Below, the table shows the mean nearest-neighbour distance, band gap and density of 18 crystals that contain scandium, as we calculate them with PBE in Quantum ESPRESSO.

| crystal | mean nearest-neighbour distance (Å) | band gap (eV) | density (g/cm³) |
|---|---|---|---|
| Sc3S2N (Immm) | 2.3935 | 0.000 | 3.772 |
| ScBSb2 (P3m1) | 2.4253 | 0.000 | 5.341 |
| Sc2CN (R-3m) | 2.2814 | 0.000 | 3.959 |
| ScZrRu6C2 (P4/mmm) | 2.2064 | 0.000 | 9.345 |
| YSc4N5 (R-3m) | 2.2874 | 0.000 | 4.643 |
| ScAuGe (P4_2/mmc) | 2.7854 | 0.000 | 8.045 |
| Y2Sc3N5 (R-3m) | 2.3281 | 0.000 | 4.978 |
| Sc7GaN8 (R-3m) | 2.2373 | 0.206 | 4.577 |
| Sc3AlN4 (I4/mmm) | 2.1626 | 0.410 | 4.171 |
| Sc3In3B2N8 (P3m1) | 1.9204 | 0.445 | 4.866 |
| ScTaPd2Sn2 (R3m) | 2.6890 | 0.464 | 8.944 |
| ScAlIn4N6 (Cm) | 2.0664 | 0.750 | 5.776 |
| Sc4InN5 (I4/m) | 2.2103 | 1.008 | 5.130 |
| ScInCu2O4 (P-31m) | 1.9262 | 1.209 | 5.350 |
| ScTaO4 (I-4m2) | 2.0001 | 2.807 | 5.994 |
| KScO2 (R-3m) | 2.3054 | 3.668 | 3.450 |
| Y2ScNbO7 (Cm) | 1.9780 | 4.197 | 4.020 |
| YScSi2O7 (C2/m) | 1.7371 | 4.576 | 3.668 |

For this set of crystals, knowing the density tells us little about the band gap. The density ranges from 3.450 g/cm³ for KScO2 up to 9.345 g/cm³ for ScZrRu6C2.

The densities may be slightly too low, since PBE usually gives volumes a little larger than measured.